### Elastic constant C11, elastic constant C44 and Debye temperature for a set of crystals of space group P6_3/mmc

The table below lists 10 crystals of space group P6_3/mmc with their elastic constant C11, elastic constant C44 and Debye temperature, all calculated with PET-OMAD-S in UPET.

```
crystal  C11 (GPa)  C44 (GPa)  elastic Debye temperature (K)
TiAl3C3     347.11        142                         873.66
Ti3SiC2     332.82        161                         774.23
LiAlC       265.59         41                         677.96
Li2CuP      176.59         31                         514.01
TaBeSi      349.04        138                         506.13
GaInO3      273.64         90                         496.21
Li2CuAs     154.05         24                         400.81
Li2CuSb     126.31         16                         317.44
KZnAs       100.63         15                         273.41
BaAuAs      120.51         27                         212.09
```

- As a rule of thumb for this table, the higher the elastic constant C11, the higher the elastic constant C44, although the trend is not strict.
- One exception is TaBeSi compared with Ti3SiC2: TaBeSi has the higher elastic constant C11 of the two (349.04 GPa against 332.82 GPa), yet its elastic constant C44 is lower (138 GPa against 161 GPa).
- The series Li2CuP 31 GPa, Li2CuAs 24 GPa, Li2CuSb 16 GPa differs in one element only, taken further down the same group each time. The elastic constant C44 goes down at each step.